**Volume per atom and shear modulus for a set of crystals that contain tellurium**

The table below lists the volume per atom and shear modulus of 6 crystals that contain tellurium, as calculated with PBEsol+D3(BJ) in GPAW 26.7.0.

```
crystal        structure  volume per atom (Å³)  shear modulus (GPa)
TeO2              rutile                 14.04                   48
Li2Ga2TeSe3           C2                 23.64                   15
ZnTe         zinc blende                 26.81                   25
Sr4TeS3            Pm-3m                 28.15                   32
ZnCd3Te4           P-43m                 31.06                   16
Sr4Te3S            Pm-3m                 32.51                   26
```

No consistent connection between the shear modulus and the volume per atom can be discerned in these data. The highest shear modulus in the table belongs to TeO2 (48 GPa), the lowest to Li2Ga2TeSe3 (15 GPa).